### Computed distance to the site's neighbours and change in volume per atom of point defects in crystals that contain selenium

This memo covers 13 point defects in crystals that contain selenium. For each one the table gives distance to the site's neighbours and change in volume per atom, as calculated with r2SCAN+D3(BJ) in GPAW 26.7.0.

```
crystal	crystal structure	defect	mean distance to neighbours (Å)	change in volume (%)
Ga3InSe4	P3m1	25% Sb, −1% biaxial strain in the (0001) plane	2.874	4.029
ZrSn3Se8	P-3m1	6.25% I	3.047	3.589
Ga3InSe3S	P3m1	Sn-doped, cell of 32 atoms	2.658	2.287
Bi4As2Se3	P-3m1	Sn-doped, cell of 36 atoms	3.033	-0.088
GaIn3Se3S	P3m1	16.7% Sn, −2% biaxial strain in the (0001) plane	2.805	-0.527
PtSe2	CdI2 type	Cd-doped, cell of 27 atoms	2.722	-1.084
Al2TeSe	P6_3mc	As-doped, cell of 32 atoms	2.438	-1.164
TiSnSe4	P3m1	As-doped, cell of 24 atoms	2.556	-1.261
HfSeS	P-3m1	12.5% P	2.560	-1.528
Ta2Se	P4/nmm	P-doped, cell of 24 atoms	2.569	-1.619
ZrSnSe4	P-3m1	Ti-doped, cell of 24 atoms	2.603	-1.745
HfSe2	CdI2 type	As-doped, cell of 27 atoms	2.641	-1.804
SnSeS	P3m1	25% P, +0.75% biaxial strain in the (0001) plane	2.581	-6.131
```

The distance to the site's neighbours is largest for ZrSn3Se8 with 6.25% I, at 3.047 Å, and smallest for As-doped Al2TeSe, at 2.438 Å. Sorting by change in volume per atom mostly sorts by distance to the site's neighbours as well: crystals with a larger change in volume per atom generally show a larger distance to the site's neighbours. As-doped Al2TeSe goes against this: its change in volume per atom is larger than that of As-doped HfSe2 (-1.164 % against -1.804 %), yet its distance to the site's neighbours is smaller (2.438 Å against 2.641 Å).